## Calculated values: band gap and volume per atom of crystals that contain nitrogen

We calculated the band gap and volume per atom of 9 crystals that contain nitrogen with PBE+D3(BJ) in VASP. The table collects the results. The mean atomic mass is not computed but derived from the chemical formula.

```
crystal      structure  band gap (eV)  mean atomic mass (u)  volume per atom (Å³)
TaN           wurtzite           0.00                    97                 12.89
ZrN          rock salt           0.00                    53                 11.85
GaN           wurtzite           1.85                    42                 11.52
HgH4C4N2Cl2       C2/m           2.31                    27                 13.36
PH12C6SN3          R3m           4.19                     8                  8.87
BN               P-6m2           4.35                    12                  8.88
AlN          rock salt           4.67                    20                  8.20
BH8C2N             P-1           5.39                     5                  7.95
BH12C3N            R3m           6.40                     4                  7.77
```

Crystals with a larger volume per atom tend to have a smaller band gap. Compared with ZrN, HgH4C4N2Cl2 has the larger volume per atom (13.36 Å³ against 11.85 Å³), yet its band gap is larger, at 2.31 eV against 0.00 eV.

Band gaps from PBE+D3(BJ) typically fall below measured values.